## Data set on sheets that contain selenium, with ionisation energy, electron affinity and band gap

r2SCAN+rVV10 calculations in the unnamed code gave the ionisation energy, electron affinity and band gap listed here for 10 sheets that contain selenium.

\begin{tabular}{lrrrr}
\hline
crystal & form & ionisation energy (eV) & electron affinity (eV) & band gap (eV) \\
\hline
HfSe2 & 3 layers & 5.883 & 5.03 & 0.85 \\
MoSe2 & 3 layers & 5.284 & 4.10 & 1.18 \\
VCrP2Se8 & 2 layers & 5.344 & 5.01 & 0.33 \\
Hf3SnSe2S6 & single layer & 6.573 & 6.26 & 0.31 \\
InSe & turned 180°, Se over Se & 6.045 & 4.37 & 1.68 \\
MoSeS & 2 layers & 5.521 & 4.29 & 1.23 \\
PbSeO3 & single layer & 6.176 & 1.86 & 4.32 \\
WMoSe4 & single layer & 5.469 & 3.86 & 1.61 \\
Ag2WSe4 & 2 layers & 5.368 & 4.14 & 1.22 \\
Mo3Se2S4 & single layer & 5.942 & 4.23 & 1.71 \\
\hline
\end{tabular}

On the whole, a larger band gap went with a smaller electron affinity in this table. Against this tendency, InSe had a larger band gap than MoSe2 (1.68 eV and 1.18 eV) but a larger electron affinity (4.37 eV and 4.10 eV). In band gap, the table spanned 0.31 eV (Hf3SnSe2S6) to 4.32 eV (PbSeO3).